### Crystals of space group F-43m: formation energy and density

The 8 crystals of space group F-43m in the table below are compared by their formation energy and density, which were computed with the unnamed plane-wave code at the r2SCAN level. The column for mean atomic mass follows from the formula alone and is therefore not a calculated result.

| crystal | formation energy (eV/atom) | density (g/cm³) | mean atomic mass (u) |
|---|---|---|---|
| BaSrTiNbO6 | -3.29 | 5.9 | 46 |
| BaCaScTaO6 | -3.42 | 6.2 | 50 |
| In5AuSe8 | -0.60 | 6.3 | 100 |
| BaLiPrTeO6 | -2.42 | 6.7 | 51 |
| BaNaHfBiO6 | -2.42 | 7.5 | 64 |
| Li2AuBi | -0.47 | 9.1 | 105 |
| TiAlCuIr | -0.72 | 9.9 | 83 |
| LiAu5 | -0.14 | 14.5 | 165 |

Of all the crystals in the table, LiAu5 has the highest density at 14.5 g/cm³, while BaSrTiNbO6 has the lowest density at 5.9 g/cm³. There is a tendency in the table for a higher mean atomic mass to go together with a higher density, even if not every crystal fits it. In5AuSe8 does not follow this trend, however: its mean atomic mass is higher than that of BaNaHfBiO6 (100 u against 64 u), yet its density, 6.3 g/cm³, is lower than the 7.5 g/cm³ of BaNaHfBiO6. For In5AuSe8 the volume per atom is 26.41 Å³, while for BaNaHfBiO6 it is 14.26 Å³. Because density is obtained by dividing the mean atomic mass by the volume per atom, this larger volume is why In5AuSe8 is the less dense crystal, even though its atoms are heavier. Taking only the 4 crystals that contain barium, the mean density is 6.6 g/cm³, while for the remaining crystals it is 9.9 g/cm³.